## Crystals of space group I4_1md: calculated formation energy, maximum zone-centre phonon frequency without LO shift and minimum optical phonon frequency

We calculated the formation energy, maximum zone-centre phonon frequency without LO shift and minimum optical phonon frequency of 8 crystals of space group I4_1md with LDA, using VASP 6.6.1, and the results are collected in the table.

| crystal | formation energy (eV/atom) | max. phonon at Γ, no LO shift (cm⁻¹) | min. optical phonon at Γ (cm⁻¹) |
|---|---|---|---|
| ZrSiO4 | -3.306 | 898.7 | -124.6 |
| LaAlPb | -0.381 | 320.7 | -90.7 |
| HfSiO4 | -3.389 | 916.5 | -31.1 |
| TaAs | -0.619 | 261.4 | 126.6 |
| SnSiO4 | -2.480 | 878.8 | 147.7 |
| NbAs | -0.768 | 269.1 | 150.4 |
| SiGeO4 | -2.606 | 900.4 | 188.7 |
| NbN | -1.553 | 595.9 | 226.4 |

Of all the crystals listed, LaAlPb has the highest formation energy (-0.381 eV/atom) and HfSiO4 the lowest (-3.389 eV/atom). The formation energy and the maximum zone-centre phonon frequency without LO shift tend to run against each other. Where the formation energy is higher, the maximum zone-centre phonon frequency without LO shift is mostly lower. The tendency does not always hold. For LaAlPb the formation energy is -0.381 eV/atom, for TaAs it is -0.619 eV/atom. The maximum zone-centre phonon frequency without LO shift of LaAlPb is 320.7 cm⁻¹, which is higher than the 261.4 cm⁻¹ of TaAs. If we separate out the 4 crystals that contain oxygen, their mean formation energy is -2.945 eV/atom, against -0.830 eV/atom for the rest.

In this table, a negative phonon frequency should be read as an imaginary frequency, and an imaginary frequency tells us that the structure is not stable in this form.